Listed here are 9 films that contain titanium with their density of states near the Fermi level and work function, calculated at the PBEsol level using Quantum ESPRESSO.

```
crystal           crystal structure                     film  DOS within 0.2 eV of the Fermi level (states/eV per atom)  work function (eV)
TiMo2(001)                     Fmmm                    6.6 Å                                                      1.164                4.90
Ti2Al3Ru(010)                     –  12 Å, Ru at the surface                                                      0.792                4.43
TiCo(110)                         –  12 Å, Ti at the surface                                                      0.979                4.19
Ti2Al7Pt6(10-10)                  –  11 Å, Ti at the surface                                                      0.560                4.16
TiSiGe(001)                    P2/c                    6.5 Å                                                      0.772                4.09
TiSi2(001)                        –   8 Å, Ti at the surface                                                      0.772                3.79
TiCd(100)                    P4/nmm                   10.0 Å                                                      0.984                3.70
Ti2NbC3(001)                      –  13 Å, Nb at the surface                                                      0.235                3.65
Ti2Si2GeC(010)                    –    9 Å, C at the surface                                                      0.481                3.29
```

Crystals with a higher density of states near the Fermi level mostly have a larger work function as well. Compared with Ti2Al7Pt6(10-10), TiCd(100) has a higher density of states near the Fermi level, 0.984 states/eV per atom against 0.560 states/eV per atom. Its work function, however, is smaller: 3.70 eV for TiCd(100) and 4.16 eV for Ti2Al7Pt6(10-10). The work function is largest for TiMo2(001) and smallest for Ti2Si2GeC(010), with values of 4.90 eV and 3.29 eV. Taking the 3 crystals that contain silicon as a group, I obtain a mean work function of 3.72 eV, against 4.17 eV for all other entries.